Films that contain silicon: work function and surface energy

The 7 films that contain silicon in the table are listed with their work function and surface energy. These were obtained from calculations with PBEsol in the unnamed plane-wave code.

```json
[
  {"crystal": "BaPtSi3(100)", "crystal structure": "I4mm", "film": "4.4 Å", "work function (eV)": 3.546, "surface energy (J/m²)": 0.986},
  {"crystal": "TiSi(110)", "crystal structure": "Pnma", "film": "9.5 Å", "work function (eV)": 4.107, "surface energy (J/m²)": 2.088},
  {"crystal": "ThOsSi3(100)", "crystal structure": "I4mm", "film": "12.6 Å", "work function (eV)": 4.214, "surface energy (J/m²)": 1.716},
  {"crystal": "WMoSi2Ge2(010)", "crystal structure": "Amm2", "film": "6.9 Å", "work function (eV)": 4.405, "surface energy (J/m²)": 2.190},
  {"crystal": "Si2Ge3C(11-20)", "crystal structure": "P3m1", "film": "5.6 Å", "work function (eV)": 4.686, "surface energy (J/m²)": 0.764},
  {"crystal": "PtSi(110)", "crystal structure": "Pnma", "film": "6.1 Å", "work function (eV)": 4.924, "surface energy (J/m²)": 1.689},
  {"crystal": "NiSi2(311)", "crystal structure": "fluorite", "film": "9.8 Å", "work function (eV)": 5.008, "surface energy (J/m²)": 1.570}
]
```

The surface energy ranges from 0.764 J/m² for Si2Ge3C(11-20) to 2.190 J/m² for WMoSi2Ge2(010). In this table, the work function and the surface energy show no clear relation.